Crystals of space group R3m that contain nitrogen: calculated band gaps

We report the band gaps of 11 crystals of space group R3m that contain nitrogen, calculated at the optB88-vdW level with CP2K. Before the calculations, the structures were relaxed using r2SCAN. The mean atomic mass is set by the formula, not by the calculations.

| crystal | band gap (eV) | mean atomic mass (u) |
|---|---|---|
| TiTaCN | 0.0 | 63.71 |
| Al4P3N | 0.5 | 26.86 |
| AlGa4N5 | 2.1 | 37.59 |
| ZrTiNb2N4 | 0.0 | 47.62 |
| K2HN | 0.7 | 23.30 |
| Al4As2PN | 0.0 | 37.84 |
| Li2HN | 2.8 | 7.22 |
| Ag2HN | 0.0 | 57.69 |
| Cu2HN | 0.0 | 35.53 |
| NaCNO | 4.4 | 16.25 |
| GaB4N5 | 2.5 | 18.30 |

As a general tendency, the mean atomic mass is lower in crystals whose band gap is larger. Compare AlGa4N5 and Al4P3N: the band gap is larger for AlGa4N5 (2.1 eV against 0.5 eV), while the mean atomic mass of AlGa4N5 is higher (37.59 u against 26.86 u).